# Films that contain zinc, calculated band gap and ionisation energy

The table lists the band gap and ionisation energy of 7 films that contain zinc, calculated with PBEsol in SIESTA.

\begin{tabular}{lrrrr}
\hline
crystal & crystal structure & film & band gap (eV) & ionisation energy (eV) \\
\hline
ZnP2(001) & P4\_12\_12 & 18.4 Å & 1.4 & 4.800 \\
ZnCdPF(11-20) & P-6m2 & 8.1 Å & 0.9 & 5.009 \\
Zn2PI(11-20) & P3m1 & 4.0 Å & 3.2 & 5.710 \\
Zn5Se4S(100) & I-4m2 & 7.9 Å & 2.3 & 5.857 \\
MgZnF4(100) & P-42\_1m & 4.7 Å & 5.0 & 8.562 \\
Zn2SeS(11-20) & R3m & 3.9 Å & 3.1 & 5.937 \\
ZnSe(110) & zinc blende & 10.1 Å & 2.0 & 5.711 \\
\hline
\end{tabular}

MgZnF4(100) has the highest ionisation energy in the table, 8.562 eV. The lowest value, 4.800 eV, belongs to ZnP2(001). A higher ionisation energy tends to accompany a larger band gap, though not in every case. Contrary to this tendency, the band gap of Zn5Se4S(100) (2.3 eV) is smaller than that of Zn2PI(11-20) (3.2 eV), even though the ionisation energy of Zn5Se4S(100) (5.857 eV) is higher than that of Zn2PI(11-20) (5.710 eV).